We tabulate the distance to the site's neighbours, change in volume per atom, substitution energy and maximum gap near the Fermi level for 10 point defects in crystals that contain chromium. Every entry was calculated. The method is r2SCAN, and the program is VASP.

```
crystal    crystal structure                      defect  mean distance to neighbours (Å)  change in volume (%)  substitution energy (eV)  max. gap near the Fermi level (eV)
K3NaCr2O8              P-3m1  Rb-doped, cell of 28 atoms                           2.6933                 1.536                     0.092                                3.07
LaCrO3                  R-3c  Ba-doped, cell of 40 atoms                           2.7653                 0.108                     3.015                                2.28
Rb3Cr2Cl9           P6_3/mmc  Ta-doped, cell of 28 atoms                           2.4383                 2.123                     0.899                                1.70
Cr2CoO4               spinel  Mn-doped, cell of 28 atoms                           2.0085                 0.968                    -1.514                                1.62
Cr2O3                   R-3c  Mn-doped, cell of 40 atoms                           2.0134                 0.243                     1.213                                1.33
CaCrF4                I4/mcm   O-doped, cell of 24 atoms                           1.8997                -2.316                     1.294                                1.06
NaCrSe2                 R-3m  Mg-doped, cell of 28 atoms                           2.8241                -1.238                     0.684                                0.89
CrSi2                 P6_422  Sn-doped, cell of 27 atoms                           2.6047                 3.422                     2.793                                0.47
CrAgSe2                  R3m  Rb-doped, cell of 28 atoms                           3.0421                 4.111                    -1.165                                0.46
Cr2S3                    R-3  As-doped, cell of 30 atoms                           2.5164                 0.285                     2.019                                0.33
```

The maximum gap near the Fermi level ranges from 0.33 eV to 3.07 eV. The low end is As-doped Cr2S3. The high end is Rb-doped K3NaCr2O8. The maximum gap near the Fermi level and the distance to the site's neighbours seem unrelated in this set. Consider the 4 crystals that contain oxygen. On average their maximum gap near the Fermi level is 2.08 eV. The other crystals average 0.82 eV. The defect energies use the pure elements as the source and sink of atoms. The defects are neutral.